Computed density, minimum direct gap and volume per atom for crystals that contain lithium

The following table presents calculated values of the density, minimum direct gap and volume per atom for 14 crystals that contain lithium. The calculations were performed in SIESTA with PBE. The column for the mean atomic mass is derived from the formula of each crystal rather than from the calculations.

```
crystal     structure  density (g/cm³)  mean atomic mass (u)  minimum direct gap (eV)  volume per atom (Å³)
Li3BN2       I4_1/amd             1.72                    10                     3.27                   9.6
Li2SiO3        Cmc2_1             2.44                    15                     5.36                  10.2
LiAlO2           P3m1             2.66                    16                     1.92                  10.3
LiAgCO3            Pm             3.95                    29                     2.41                  12.2
LiNbO3           P6_3             4.78                    30                     3.21                  10.3
Li2PdO2          Immm             4.70                    30                     1.65                  10.8
Na2LiScCl6      Fm-3m             2.08                    31                     3.67                  24.8
Li2HfF6         P-31m             4.90                    34                     7.49                  11.5
Li2Sn2O5         Ccc2             3.86                    37                     1.78                  15.8
Li2NbBiO6         R-3             5.72                    41                     1.16                  11.9
LiTaO3           Cmcm             5.40                    47                     3.68                  14.5
NaLiTa2O6        Cmmm             6.81                    49                     2.71                  11.9
LiBiO3           R-3c             6.75                    53                     0.22                  13.0
LiInTe2        I4/mcm             5.27                    94                     0.47                  29.7
```

Crystals with a higher mean atomic mass tend to have a higher density as well, although the relation is not strict. Compared with LiAgCO3, Na2LiScCl6 has the higher mean atomic mass (31 u against 29 u) and nevertheless the lower density (2.08 g/cm³ against 3.95 g/cm³), contrary to the tendency.

The volume per atom of Na2LiScCl6 is 24.8 Å³, compared with 12.2 Å³ for LiAgCO3. This alone explains why Na2LiScCl6 is the less dense of the two despite its heavier atoms, since density is obtained by dividing the mean atomic mass by the volume per atom. The same irregularity appears for Li2Sn2O5 relative to LiNbO3. Here Li2Sn2O5 has the higher mean atomic mass of the two, with 37 u against 30 u, and yet its density is lower, amounting to 3.86 g/cm³ as against 4.78 g/cm³ for LiNbO3. Despite having heavier atoms, Li2Sn2O5 is less dense than LiNbO3. Density being the ratio of mean atomic mass to volume per atom, the explanation lies in the volumes: each atom of Li2Sn2O5 takes up 15.8 Å³, while each atom of LiNbO3 takes up 10.3 Å³. Among these crystals, the density is highest for NaLiTa2O6 (6.81 g/cm³) and lowest for Li3BN2 (1.72 g/cm³).

Volumes calculated with PBE tend to be slightly larger than measured values, so that the resulting densities are slightly underestimated.